### Calculated density of states near the Fermi level and net spin moment per atom of crystals of space group C2/m

For 13 crystals of space group C2/m, the table gives the density of states near the Fermi level and net spin moment per atom as calculated with PBE. The calculations were run in GPAW. Before these calculations, the structures had been relaxed with a different method, PBEsol. The mean atomic mass in the table is not a result of the calculations. It follows directly from the chemical formula.

<table>
<tr><th>crystal</th><th>DOS within 0.2 eV of the Fermi level (states/eV per atom)</th><th>mean atomic mass (u)</th><th>net moment per atom (μB)</th></tr>
<tr><td>FeAu3</td><td>0.672</td><td>161.69</td><td>0.764</td></tr>
<tr><td>Co3NiIr2</td><td>1.302</td><td>103.32</td><td>0.915</td></tr>
<tr><td>TaMnSi2Pb2</td><td>0.583</td><td>117.74</td><td>0.556</td></tr>
<tr><td>CoCuAu2</td><td>0.934</td><td>129.10</td><td>0.435</td></tr>
<tr><td>AlRuSb2O6</td><td>0.349</td><td>46.76</td><td>0.055</td></tr>
<tr><td>Sr2NbRuO6</td><td>0.326</td><td>46.52</td><td>0.099</td></tr>
<tr><td>MnCuB8</td><td>0.283</td><td>20.50</td><td>0.049</td></tr>
<tr><td>FeNiRu2</td><td>1.159</td><td>79.17</td><td>0.526</td></tr>
<tr><td>Co5Si3Ge2</td><td>0.565</td><td>52.42</td><td>0.167</td></tr>
<tr><td>Co6Pd</td><td>1.028</td><td>65.72</td><td>1.477</td></tr>
<tr><td>LaCoP3</td><td>0.574</td><td>58.15</td><td>0.114</td></tr>
<tr><td>CaHfMn4Si4</td><td>0.510</td><td>55.07</td><td>0.676</td></tr>
<tr><td>CaZrMn4Si4</td><td>0.536</td><td>46.34</td><td>0.688</td></tr>
</table>

At 1.477 μB, the net spin moment per atom of Co6Pd is the largest in this set, while MnCuB8 has the smallest net spin moment per atom, 0.049 μB. In this table, a higher density of states near the Fermi level mostly goes along with a larger net spin moment per atom. CaZrMn4Si4 and CoCuAu2 are one counterexample. The density of states near the Fermi level of CoCuAu2 (0.934 states/eV per atom) is higher than that of CaZrMn4Si4 (0.536 states/eV per atom), but the net spin moment per atom of CoCuAu2 (0.435 μB) is smaller than that of CaZrMn4Si4 (0.688 μB).